### Data for crystals that contain copper: volume per atom, maximum atomic spin moment and formation energy

Calculations with PBE in VASP were performed for 10 crystals that contain copper, and the resulting volume per atom, maximum atomic spin moment and formation energy are collected in the table below.

| crystal | structure | volume per atom (Å³) | max. spin moment of an atom (μB) | formation energy (eV/atom) |
|---|---|---|---|---|
| InCo2Cu | P3m1 | 14.3 | 1.8 | 0.37 |
| Cd3CoCu3Ag | P4mm | 15.9 | 1.4 | 0.16 |
| CoNi2Cu2 | I4/mmm | 11.3 | 1.7 | 0.09 |
| MnCu5 | P2/m | 12.3 | 3.4 | 0.08 |
| FeNi2Cu | P2/m | 11.4 | 2.8 | 0.04 |
| FeNi3CuPt3 | P-4m2 | 13.1 | 3.0 | −0.15 |
| BaCoCu9Si4 | C2/m | 14.6 | 0.0 | −0.16 |
| BaNiCu9P4 | C2/m | 14.4 | 0.0 | −0.27 |
| CeYCu4Si2Ge2 | P4mm | 16.7 | 0.4 | −0.54 |
| La4NiCu2Bi8 | I-42m | 28.4 | 0.0 | −0.59 |

For InCo2Cu and BaNiCu9P4, the volume per atom is almost equal (14.3 Å³ and 14.4 Å³), while the maximum atomic spin moment is clearly not (1.8 μB and 0.0 μB). Crystals with a larger volume per atom mostly have a smaller maximum atomic spin moment. FeNi3CuPt3 and CoNi2Cu2 run against this tendency. Although FeNi3CuPt3 has the larger volume per atom (13.1 Å³, compared with 11.3 Å³ for CoNi2Cu2), its maximum atomic spin moment of 3.0 μB is larger than the 1.7 μB of CoNi2Cu2.

Volumes calculated with PBE are usually slightly larger than measured ones, so the densities come out slightly too low.